This table covers shear modulus and elastic constant C12 for 10 crystals of space group P3m1. The numbers come from calculations. They were run in MACE with MACE-MPA-0.

| crystal | shear modulus (GPa) | C12 (GPa) |
|---|---|---|
| ZnCoTe2 | 14.6 | 32 |
| EuZnCdP2 | 30.6 | 41 |
| TiNb2GeC4 | 33.1 | 139 |
| Al3CoAg2 | 37.5 | 78 |
| AlWN2 | 73.5 | 195 |
| Ti2TaCN2 | 88.9 | 181 |
| TiTa4NbC2N4 | 97.7 | 236 |
| B5SbN6 | 115.6 | 161 |
| HfTi2CN2 | 174.6 | 158 |
| CrWMo2N4 | 186.1 | 287 |

- A higher shear modulus mostly goes with a higher elastic constant C12. The link is not strict.
- HfTi2CN2 and AlWN2 break this trend. HfTi2CN2 has the higher shear modulus of the two, 174.6 GPa against 73.5 GPa. Yet its elastic constant C12 is lower: 158 GPa against 195 GPa.
- 6 of the crystals contain nitrogen. Their mean shear modulus is 122.7 GPa. For the others it is 28.9 GPa.
- The top value of the shear modulus belongs to CrWMo2N4: 186.1 GPa. The bottom value belongs to ZnCoTe2: 14.6 GPa.